# Calculated minimum direct gap, ionisation energy and electron affinity of films that contain indium

For 17 films that contain indium we calculated the minimum direct gap, ionisation energy and electron affinity with HSE06@PBE, using GPAW, and collected the results in the table below. Before these calculations, all structures had been relaxed with PBEsol.

```
crystal             crystal structure                     film  minimum direct gap (eV)  ionisation energy (eV)  electron affinity (eV)
GaIn2N3(110)                        –  11 Å, Ga at the surface                     0.94                    6.28                    5.35
Al3In2AsP4(100)                  Imm2                    6.0 Å                     1.42                    5.85                    4.73
AlIn2As3(11-20)                  P3m1                    6.3 Å                     1.29                    5.43                    4.47
In2AsP(110)                     I-42d                    6.3 Å                     1.39                    5.37                    4.37
AlGa3In2As6(10-10)               P31m                    6.1 Å                     1.86                    5.53                    4.16
AlIn2N3(100)                   Cmc2_1                   10.2 Å                     1.93                    6.04                    4.12
GaInTe5(100)                      I-4                   11.9 Å                     1.68                    5.78                    4.11
InAlN2(11-20)                    P3m1                    6.6 Å                     2.17                    6.20                    4.03
AlInAsP(010)                       Cc                   12.2 Å                     2.22                    5.68                    3.84
AlInP2(11-20)                     R3m                    8.0 Å                     2.46                    5.95                    3.84
InAlSb2(11-20)                    R3m                    9.0 Å                     1.56                    4.99                    3.73
GaInSb2(11-20)                      –   9 Å, Sb at the surface                     1.61                    5.00                    3.63
InSb(110)                           –   9 Å, Sb at the surface                     1.32                    4.77                    3.55
Al2InAs3(100)                   I-4m2                    4.1 Å                     2.45                    5.70                    3.44
Ga2InP3(11-20)                   P3m1                    3.9 Å                     2.72                    5.96                    3.42
AlInAs2(11-20)                    R3m                    4.2 Å                     2.53                    5.75                    3.38
Y2AlInN4(11-20)                  P3m1                    7.2 Å                     2.23                    4.55                    2.32
```

Ga2InP3(11-20) has the largest minimum direct gap in the table, at 2.72 eV. The smallest minimum direct gap belongs to GaIn2N3(110), at 0.94 eV. As a rule, the electron affinity is smaller where the minimum direct gap is larger. This is a tendency, not a strict law. AlIn2N3(100) and InSb(110) go against this tendency. AlIn2N3(100) has the larger minimum direct gap of the two (1.93 eV against 1.32 eV), yet its electron affinity (4.12 eV) is larger than that of InSb(110) (3.55 eV). Compare InAlN2(11-20) with GaInSb2(11-20) as well: InAlN2(11-20) has the larger minimum direct gap of the two, 2.17 eV against 1.61 eV, and still its electron affinity, 4.03 eV, is larger than the 3.63 eV found for GaInSb2(11-20). AlInAsP(010) (2.22 eV) and Y2AlInN4(11-20) (2.23 eV) are close in minimum direct gap, but their electron affinities differ clearly, at 3.84 eV and 2.32 eV.